Crystals of two elements: calculated band gaps

The band gaps shown in the table for 9 crystals of two elements are not measured but computed, using DD-r2SCANH as implemented in VASP 6.6.1. Before these calculations, the crystal structures had been relaxed with a different method, namely PBEsol. The column for mean atomic mass stands apart from the rest, because it is determined by the formula rather than obtained from the calculations.

```
crystal             band gap (eV)  mean atomic mass (u)
CdSe (zinc blende)           1.63                    96
SnSe2 (Fdd2)                 2.26                    92
GeSe2 (I-42d)                2.55                    77
ZnSe (zinc blende)           2.77                    72
GaN (wurtzite)               3.60                    42
TlCl (rock salt)             3.63                   120
Al2O3 (Cmcm)                 8.02                    20
Al2O3 (I4/mmm)               8.32                    20
Al2O3 (R-3c)                 9.84                    20
```

Of all the crystals in the table, Al2O3 (R-3c) has the largest band gap, at 9.84 eV, whereas CdSe has the smallest band gap, at 1.63 eV. If we order the crystals by mean atomic mass, we see that those with a higher mean atomic mass mostly have a smaller band gap, though not in every case. Compare TlCl with GeSe2: TlCl has the higher mean atomic mass, 120 u against 77 u, while its band gap of 3.63 eV is larger than the 2.55 eV of GeSe2. The 3 crystals that contain oxygen have a mean band gap of 8.73 eV, compared with 2.74 eV for the remaining ones.